# Computed onset of strong absorption, median optical transition energy, extinction coefficient at 589 nm and extinction coefficient at 193 nm of crystals of four elements

Each row holds one of 17 crystals of four elements. The columns give onset of strong absorption, median optical transition energy, extinction coefficient at 589 nm and extinction coefficient at 193 nm. The values come from calculations with TASK in VASP. Relaxation of the structures was done separately, with r2SCAN.

<table>
<tr><th>crystal</th><th>onset of absorption above 10 per μm (eV)</th><th>median optical transition energy (eV)</th><th>extinction coefficient at 589 nm</th><th>extinction coefficient at 193 nm</th></tr>
<tr><td>La2AlInO6 (R-3)</td><td>5.95</td><td>10.198</td><td>0.00</td><td>0.6</td></tr>
<tr><td>La2ScAlO6 (R-3)</td><td>5.81</td><td>9.993</td><td>0.00</td><td>0.7</td></tr>
<tr><td>Ba2ZrHfO6 (P4/mmm)</td><td>5.60</td><td>10.559</td><td>0.00</td><td>0.6</td></tr>
<tr><td>HfSnPb2O6 (P4/mmm)</td><td>4.85</td><td>7.842</td><td>0.00</td><td>1.3</td></tr>
<tr><td>ZrSnPb2O6 (P4/mmm)</td><td>4.81</td><td>7.603</td><td>0.00</td><td>1.3</td></tr>
<tr><td>Mg2Zn3TeS4 (R3m)</td><td>4.74</td><td>7.810</td><td>0.00</td><td>1.1</td></tr>
<tr><td>LuScC3N6 (Cm)</td><td>4.09</td><td>7.777</td><td>0.00</td><td>1.0</td></tr>
<tr><td>YScC3N6 (Cm)</td><td>4.07</td><td>7.618</td><td>0.00</td><td>1.1</td></tr>
<tr><td>Ba2HfTiO6 (P4/mmm)</td><td>3.88</td><td>9.163</td><td>0.00</td><td>0.5</td></tr>
<tr><td>AlGa4In3N8 (Pm)</td><td>3.60</td><td>8.207</td><td>0.16</td><td>1.0</td></tr>
<tr><td>AlGa4In3P8 (Pm)</td><td>3.33</td><td>5.433</td><td>0.01</td><td>2.8</td></tr>
<tr><td>AlGa4In3As8 (Pm)</td><td>2.65</td><td>4.763</td><td>0.17</td><td>2.7</td></tr>
<tr><td>CuSiAsS (R3m)</td><td>2.38</td><td>5.072</td><td>0.39</td><td>1.7</td></tr>
<tr><td>ZnCu2GeS4 (I-4)</td><td>2.11</td><td>6.060</td><td>0.45</td><td>1.2</td></tr>
<tr><td>AlGa4In3Sb8 (Pm)</td><td>2.08</td><td>3.861</td><td>0.48</td><td>2.5</td></tr>
<tr><td>CuSiBiS (R3m)</td><td>2.00</td><td>4.000</td><td>0.63</td><td>1.9</td></tr>
<tr><td>Cu2HgGeS4 (I-42m)</td><td>1.91</td><td>4.790</td><td>0.75</td><td>1.4</td></tr>
</table>

- The extinction coefficient at 193 nm ranges from 0.5 for Ba2HfTiO6 to 2.8 for AlGa4In3P8.
- Crystals with a higher extinction coefficient at 193 nm mostly have a lower median optical transition energy. The rule has exceptions.
- One exception is HfSnPb2O6. Its extinction coefficient at 193 nm of 1.3 exceeds the 1.1 of YScC3N6. Its median optical transition energy, 7.842 eV, is nevertheless higher than the 7.618 eV of YScC3N6.
- AlGa4In3P8 and CuSiBiS form another exception. AlGa4In3P8 has the higher extinction coefficient at 193 nm of the two, at 2.8 against 1.9. Its median optical transition energy, however, is higher than that of CuSiBiS, at 5.433 eV against 4.000 eV.
- Along AlGa4In3N8 1.0, AlGa4In3P8 2.8, AlGa4In3As8 2.7, AlGa4In3Sb8 2.5, one element moves down its group. The extinction coefficient at 193 nm goes up at some steps and down at others.
- The mean extinction coefficient at 193 nm is 2.2 for crystals that contain gallium. There are 4 of them. The remaining crystals average 1.1.